### Table of outward shift of the neighbours, maximum shift of a host atom and defect formation energy: point defects in crystals that contain zirconium

The outward shift of the neighbours, maximum shift of a host atom and defect formation energy below were calculated for 14 point defects in crystals that contain zirconium with PET-MAD-S 1.6, using UPET.

| crystal | crystal structure | defect | mean outward shift of neighbours (Å) | max. shift of a host atom (Å) | defect formation energy (eV) |
|---|---|---|---|---|---|
| ZrNbN2 | P-3m1 | N vacancy (next to 6 Zr), cell of 31 atoms | 0.02 | 0.033 | 3.685 |
| ZrHf2Ti2N5 | C2/m | N vacancy (next to 2 Hf, 2 Ti and 2 Zr), cell of 29 atoms | 0.01 | 0.038 | 3.061 |
| ZrTi2N3 | P-3m1 | Zr-on-Ti antisite, cell of 24 atoms | 0.06 | 0.060 | 0.280 |
| Zr2Ti3N5 | C2/m | Ti-on-Zr antisite, cell of 30 atoms | -0.05 | 0.060 | -0.037 |
| ZrHf2Ta3N6 | P3m1 | Hf vacancy (site 2 of 2), cell of 47 atoms | 0.06 | 0.061 | 1.954 |
| ZrTi4N5 | C2/m | N vacancy (next to 6 Ti), cell of 29 atoms | 0.07 | 0.071 | 2.766 |
| ZrNbC2 | R-3m | Nb vacancy, cell of 27 atoms | 0.09 | 0.098 | 6.648 |
| Zr5Bi3As | P6_3/mcm | Zr vacancy (8-fold site), cell of 35 atoms | -0.07 | 0.101 | 0.934 |
| ZrHfSi2 | Pmn2_1 | Hf vacancy, cell of 31 atoms | -0.06 | 0.102 | 3.446 |
| Zr3HfC4 | Pm-3m | Zr vacancy, cell of 31 atoms | 0.10 | 0.104 | 9.039 |
| Zr3HfCN3 | Pmmm | Hf vacancy, cell of 31 atoms | 0.12 | 0.142 | 3.106 |
| ZrHf2TiC2N2 | P4/mmm | Ti vacancy, cell of 31 atoms | 0.14 | 0.145 | 4.316 |
| Zr2NbMoN4 | Pmm2 | Nb vacancy, cell of 31 atoms | 0.13 | 0.146 | 0.480 |
| ZrTe | WC type | Te-on-Zr antisite, cell of 36 atoms | 0.14 | 0.463 | 1.736 |

By and large, the crystals with the larger maximum shift of a host atom are also those with the larger outward shift of the neighbours. The Zr vacancy in Zr5Bi3As and the Zr-on-Ti antisite in ZrTi2N3 break the pattern. The maximum shift of a host atom of the Zr vacancy in Zr5Bi3As is larger (0.101 Å against 0.060 Å), but its outward shift of the neighbours is smaller (-0.07 Å against 0.06 Å). Maximum shift of a host atom barely separates the Ti-on-Zr antisite in Zr2Ti3N5 from the Hf vacancy in ZrHf2Ta3N6 (0.060 Å, 0.061 Å). Outward shift of the neighbours does: -0.05 Å against 0.06 Å. Neutral defects only. The energies assume atoms are exchanged with the pure elements.